### Crystals that contain tantalum: volume per atom and density

The table lists volume per atom and density for 11 crystals that contain tantalum. All values were calculated with PBEsol in VASP.

| crystal | volume per atom (Å³) | density (g/cm³) |
|---|---|---|
| TaC2 (P6/mmm) | 8.9 | 12.712 |
| TaW3C4 (Pm-3m) | 10.4 | 15.522 |
| ZrHfTaN3 (Imm2) | 11.2 | 12.202 |
| TaVNi6 (P2_1/m) | 11.4 | 10.675 |
| Ta2NbCo9 (P-3m1) | 11.5 | 11.826 |
| Ta2NbC3 (P3) | 11.9 | 11.384 |
| TaVNi4 (Pmmn) | 12.0 | 10.774 |
| Ta3N5 (Cmcm) | 12.7 | 10.009 |
| ZrTaSi2 (Pmn2_1) | 16.1 | 8.477 |
| Hf4TiTa5Si6 (P3) | 16.5 | 11.557 |
| HfTa2SnS4 (P-6m2) | 19.5 | 8.381 |

Volume per atom and density tend to move in opposite directions. Where the volume per atom is larger, the density is usually lower. The tendency does not hold for Hf4TiTa5Si6 and TaVNi6. The volume per atom is 16.5 Å³ for Hf4TiTa5Si6 and 11.4 Å³ for TaVNi6. The density is 11.557 g/cm³ for Hf4TiTa5Si6 and 10.675 g/cm³ for TaVNi6, so higher for Hf4TiTa5Si6. The mean atomic mass of Hf4TiTa5Si6 is 114.69 u. For TaVNi6 it is 73.01 u. This is why Hf4TiTa5Si6 is the denser crystal, even with the larger volume per atom. Density depends only on these two quantities. HfTa2SnS4 has the largest volume per atom, at 19.5 Å³. TaC2 has the smallest, at 8.9 Å³. Split the table in two. The 3 crystals that contain hafnium have a mean volume per atom of 15.7 Å³. The rest have a mean of 11.9 Å³.